The densities of states near the Fermi level of 7 crystals that contain iridium are listed below. They were computed with GPAW, using PBE. All structures had first been relaxed with PBEsol. The mean atomic mass in the table was not calculated. It is taken from the formula.

```
crystal     structure  DOS within 0.2 eV of the Fermi level (states/eV per atom)  mean atomic mass (u)
PtIrSiGe       Pmn2_1                                                      0.141                122.00
Al3CuIr          P3m1                                                      0.199                 67.34
IrWO5            Amm2                                                      0.243                 65.15
Nb2NiIrSi2       R-3m                                                      0.422                 82.15
TiPtIr2Si4         Pm                                                      0.422                 92.47
Ti4Ni3Ir       P4/mmm                                                      1.264                 69.97
Co3NiIr2         C2/m                                                      1.302                103.32
```

No clear link between the density of states near the Fermi level and the mean atomic mass can be seen here. The density of states near the Fermi level averages 0.996 states/eV per atom over the 3 crystals that contain nickel. Over the rest it averages 0.251 states/eV per atom. The density of states near the Fermi level of Co3NiIr2 is 1.302 states/eV per atom, the highest in the table. The density of states near the Fermi level of PtIrSiGe is 0.141 states/eV per atom, the lowest.